Summary of maximum gap near the Fermi level and change in volume per atom for point defects in crystals that contain antimony

Listed are 13 point defects in crystals that contain antimony with their maximum gap near the Fermi level and change in volume per atom, as calculated by r2SCAN in VASP.

| crystal | crystal structure | defect | max. gap near the Fermi level (eV) | change in volume (%) |
|---|---|---|---|---|
| Al4GaSb2As3 | Imm2 | Pb-doped, cell of 30 atoms | 0.50 | 2.689 |
| InAlSb2 | R3m | 25% Cd, −1% biaxial strain in the (0001) plane | 0.54 | 1.423 |
| CoSbS | P2_13 | 12.5% Ni | 0.60 | 0.691 |
| Ga4SnSb2Te | I-42m | Cl-doped, cell of 32 atoms | 0.27 | 0.501 |
| GaSb | zinc blende | V-doped, cell of 32 atoms | 0.53 | 0.360 |
| Al5InSb6 | Pm | 16.7% Sn | 0.78 | 0.247 |
| Al3SbAs2 | P3m1 | Te-doped, cell of 24 atoms | 1.26 | 0.243 |
| Al7Sb3As4 | R3m | Ga-doped, cell of 42 atoms | 0.78 | 0.011 |
| Al3InSb2AsP | Pmm2 | Si-doped, cell of 32 atoms | 0.92 | −0.016 |
| AlGa2Sb2As | Imm2 | Se-doped, cell of 30 atoms | 0.57 | −0.148 |
| InSb | zinc blende | Mg-doped, cell of 32 atoms | 0.20 | −0.687 |
| NaMgSb | P4/nmm | Li-doped, cell of 24 atoms | 1.48 | −1.285 |
| Al3Sb2As | P3m1 | Si-doped, cell of 36 atoms | 0.47 | −1.647 |

The largest maximum gap near the Fermi level in the table is found for Li-doped NaMgSb (1.48 eV), the smallest for Mg-doped InSb (0.20 eV). A clear connection between the maximum gap near the Fermi level and the change in volume per atom is not apparent in these data.